### Calculated refractive index and band gap for crystals of two elements

For 6 crystals of two elements, the refractive index and band gap were calculated with EV93 using VASP 6.6.1, and the results are given below. Before these calculations, the structures were relaxed with a different method, r2SCAN. The column for mean atomic mass follows from the formula of each crystal and does not depend on the calculations.

| crystal | mean atomic mass (u) | long-wavelength refractive index | band gap (eV) |
|---|---|---|---|
| GeSe2 (I-42d) | 77 | 2.5 | 2.0 |
| ZnSe (wurtzite) | 72 | 2.5 | 2.0 |
| ZnS (R3m) | 49 | 2.3 | 2.9 |
| ZnS (wurtzite) | 49 | 2.3 | 2.9 |
| BaO (rock salt) | 77 | 2.0 | 2.5 |
| CaF2 (Pnma) | 26 | 1.5 | 8.4 |

Crystals with a higher refractive index mostly have a smaller band gap. ZnS (R3m) and BaO break the pattern. The refractive index is 2.3 for ZnS (R3m) and 2.0 for BaO, yet the band gap of ZnS (R3m), 2.9 eV, is larger than the 2.5 eV of BaO. On average, the refractive index is 2.4 for the 3 crystals that contain zinc and 2.0 for the rest.